**Point defects in crystals that contain zirconium: calculated defect formation energy and maximum shift of a host atom**

We consider 11 point defects in crystals that contain zirconium. Their defect formation energy and maximum shift of a host atom were calculated at the PBEsol level with the unnamed plane-wave code and are listed in the table.

| crystal | crystal structure | defect | defect formation energy (eV) | max. shift of a host atom (Å) |
|---|---|---|---|---|
| ZrHfWMo3 | R3m | W-on-Mo antisite, cell of 24 atoms | 0.01 | 0.007 |
| Zr2Hf3N5 | R-3m | Hf-on-Zr antisite, cell of 30 atoms | 0.11 | 0.032 |
| ZrH2 | I4/mmm | H interstitial, cell of 25 atoms | 0.29 | 0.040 |
| ZrTa2Nb3N6 | Cm | Zr-on-Ta antisite (site 1 of 2), cell of 36 atoms | -1.08 | 0.057 |
| ZrTiNbN3 | Imm2 | Ti-on-Zr antisite, cell of 30 atoms | -0.01 | 0.074 |
| ZrHfC2 | R-3m | C vacancy, cell of 27 atoms | 1.31 | 0.084 |
| ZrV2 | cubic Laves | V-on-Zr antisite, cell of 24 atoms | 0.61 | 0.090 |
| ZrHf3Mo8 | R3m | Mo vacancy (site 2 of 4), cell of 35 atoms | 3.33 | 0.105 |
| ZrN | rock salt | H interstitial, cell of 33 atoms | 1.34 | 0.126 |
| ZrPdAs | P-62m | As-on-Pd antisite, cell of 27 atoms | 1.62 | 0.302 |
| ZrPtSn2Se4S4 | – | Sn vacancy, sheet, cell of 35 atoms | 3.04 | 1.099 |

Among these crystals, the Mo vacancy in ZrHf3Mo8 has the highest defect formation energy, 3.33 eV, and the Zr-on-Ta antisite in ZrTa2Nb3N6 the lowest, -1.08 eV. In general, the defect formation energy is higher where the maximum shift of a host atom is larger, with some exceptions. Compared with the W-on-Mo antisite in ZrHfWMo3, the Zr-on-Ta antisite in ZrTa2Nb3N6 has a larger maximum shift of a host atom (0.057 Å versus 0.007 Å) but a defect formation energy that is lower (-1.08 eV versus 0.01 eV), contrary to the general tendency. The 4 crystals that contain nitrogen have a mean defect formation energy of 0.09 eV, the others one of 1.46 eV. Defect energies are for neutral defects, with atoms exchanged with the pure elements.